## Calculated formation energy and density of states near the Fermi level of crystals of four elements

We compute the formation energy and density of states near the Fermi level of 9 crystals of four elements with PBE, using CP2K, and collect the results in the table below. The mean atomic mass column reflects the composition only and is not a result of the calculations.

| crystal | formation energy (eV/atom) | DOS within 0.2 eV of the Fermi level (states/eV per atom) | mean atomic mass (u) |
|---|---|---|---|
| HfTiNbN3 (Imm2) | -1.61 | 0.347 | 60.21 |
| CaTaNb2O6 (Amm2) | -2.28 | 0.320 | 50.28 |
| Zr4ZnPbC2 (P-6m2) | -0.65 | 0.537 | 82.69 |
| TaCrWC (P-3m1) | 0.04 | 0.870 | 107.20 |
| TaW4CN4 (P-6m2) | -0.44 | 0.381 | 98.43 |
| CaTa2PbO6 (I-42m) | -2.46 | 0.347 | 70.52 |
| ZrNbCN (Pmm2) | -0.70 | 0.773 | 52.54 |
| TaVMoC3 (P3m1) | -0.36 | 0.557 | 60.65 |
| BaSrZn2Ge2 (P-6m2) | -0.50 | 0.372 | 83.50 |

TaCrWC has the highest formation energy in the table (0.04 eV/atom), and CaTa2PbO6 has the lowest formation energy (-2.46 eV/atom). The formation energy and the density of states near the Fermi level follow a common trend: where the formation energy is higher, the density of states near the Fermi level is usually higher too.

The trend does not hold for TaW4CN4 and ZrNbCN. Although the formation energy of TaW4CN4 is higher (-0.44 eV/atom against -0.70 eV/atom), its density of states near the Fermi level is lower (0.381 states/eV per atom against 0.773 states/eV per atom). Averaged over the 5 crystals that contain carbon, the formation energy is -0.42 eV/atom. The other crystals give a mean of -1.71 eV/atom.